Maximum gap near the Fermi level and distance to the site's neighbours in point defects in crystals that contain tin

Calculations with r2SCAN+D3(BJ)-ATM in the unnamed plane-wave code gave the maximum gap near the Fermi level and distance to the site's neighbours of 18 point defects in crystals that contain tin. The table shows the results.

<table>
<tr><th>crystal</th><th>crystal structure</th><th>defect</th><th>max. gap near the Fermi level (eV)</th><th>mean distance to neighbours (Å)</th></tr>
<tr><td>ZnSnP2</td><td>I-42d</td><td>25% Te</td><td>0.2</td><td>2.81</td></tr>
<tr><td>Ca3SnO</td><td>Pm-3m</td><td>25% Bi</td><td>0.3</td><td>3.43</td></tr>
<tr><td>Cu2ZnSnS4</td><td>I-4</td><td>Ag-doped, cell of 32 atoms</td><td>0.4</td><td>2.45</td></tr>
<tr><td>CdAg2SnSeS3</td><td>Cm</td><td>Zn-doped, cell of 32 atoms</td><td>0.5</td><td>2.38</td></tr>
<tr><td>Ca2SnO4</td><td>Pbam</td><td>Au-doped, cell of 28 atoms</td><td>0.7</td><td>2.15</td></tr>
<tr><td>CdAg2SnSe2S2</td><td>Fmm2</td><td>25% Zn</td><td>0.7</td><td>2.42</td></tr>
<tr><td>ThPtSn</td><td>half-Heusler</td><td>Hf-doped, cell of 24 atoms</td><td>0.8</td><td>2.75</td></tr>
<tr><td>SnSeS</td><td>P-3m1</td><td>Cl-doped, −0.8% biaxial strain in the (0001) plane, cell of 24 atoms</td><td>0.8</td><td>2.76</td></tr>
<tr><td>BeSnAsP</td><td>Cc</td><td>Al-doped, cell of 32 atoms</td><td>1.0</td><td>2.39</td></tr>
<tr><td>CdSnO3</td><td>Pnma</td><td>12.5% Bi</td><td>1.2</td><td>2.18</td></tr>
<tr><td>Si7SnC8</td><td>F-43m</td><td>3.12% As</td><td>1.4</td><td>2.25</td></tr>
<tr><td>SnS2</td><td>CdI2 type</td><td>Hf-doped, cell of 27 atoms</td><td>1.5</td><td>2.57</td></tr>
<tr><td>ZnSnO3</td><td>R-3</td><td>Se-doped, cell of 40 atoms</td><td>1.6</td><td>2.47</td></tr>
<tr><td>SnO2</td><td>rutile</td><td>6.25% Pd</td><td>2.0</td><td>2.01</td></tr>
<tr><td>Sn2O3</td><td>–</td><td>Bi-doped, sheet, cell of 30 atoms</td><td>2.4</td><td>2.35</td></tr>
<tr><td>TiSn3O8</td><td>C222</td><td>16.7% Sb</td><td>2.8</td><td>2.05</td></tr>
<tr><td>Ge2SnO6</td><td>C2</td><td>Ta-doped, cell of 36 atoms</td><td>3.4</td><td>1.85</td></tr>
<tr><td>Ba2ZrSnO6</td><td>Fm-3m</td><td>Nb-doped, cell of 40 atoms</td><td>3.5</td><td>2.05</td></tr>
</table>

Nb-doped Ba2ZrSnO6 has the largest maximum gap near the Fermi level in the table, 3.5 eV. ZnSnP2 with 25% Te has the smallest, 0.2 eV. In most cases, a larger distance to the site's neighbours comes with a smaller maximum gap near the Fermi level. An exception is Se-doped ZnSnO3. Its distance to the site's neighbours of 2.47 Å is larger than the 2.15 Å of Au-doped Ca2SnO4. Its maximum gap near the Fermi level of 1.6 eV is larger than the 0.7 eV of Au-doped Ca2SnO4.